Using CP2K at the optB88-vdW level, we have calculated the density of states near the Fermi level, density and volume per atom of 12 crystals that contain titanium, and the table below sets them side by side. The mean atomic mass listed in the table follows from the formula of each crystal and does not depend on the calculations.

| crystal | structure | DOS within 0.2 eV of the Fermi level (states/eV per atom) | density (g/cm³) | volume per atom (Å³) | mean atomic mass (u) |
|---|---|---|---|---|---|
| HfTi2N3 | P-3m1 | 0.4 | 8.5 | 10.293 | 53 |
| Ti2NbCN2 | Imm2 | 0.4 | 6.2 | 10.278 | 38 |
| TiAlWC | P-3m1 | 0.4 | 8.3 | 13.602 | 68 |
| TiMoN | I4_1md | 0.8 | 7.2 | 12.158 | 53 |
| TiTaAl6 | C2/m | 0.3 | 5.1 | 15.973 | 49 |
| Ti2CS | P6_3/mmc | 0.3 | 4.6 | 12.586 | 35 |
| Ti3NbGe2 | I4mm | 0.8 | 6.4 | 16.534 | 64 |
| Ti3Mo2 | R-3m | 1.3 | 6.9 | 16.218 | 67 |
| TiTaSn2O6 | Pmm2 | 0.4 | 7.1 | 13.119 | 56 |
| Ti2VCN2 | I4/mmm | 0.4 | 5.5 | 9.419 | 31 |
| TiGe2 | Fddd | 0.4 | 6.4 | 16.712 | 64 |
| HfTi4N5 | Immm | 0.4 | 7.3 | 10.069 | 44 |

The table suggests that the mean atomic mass generally follows the volume per atom: crystals whose volume per atom is larger mostly have a mean atomic mass that is higher too. Ti3NbGe2 is one case that doesn't fit. Its volume per atom of 16.534 Å³ is larger than the 13.602 Å³ of TiAlWC. Its mean atomic mass of 64 u is lower than the 68 u of TiAlWC.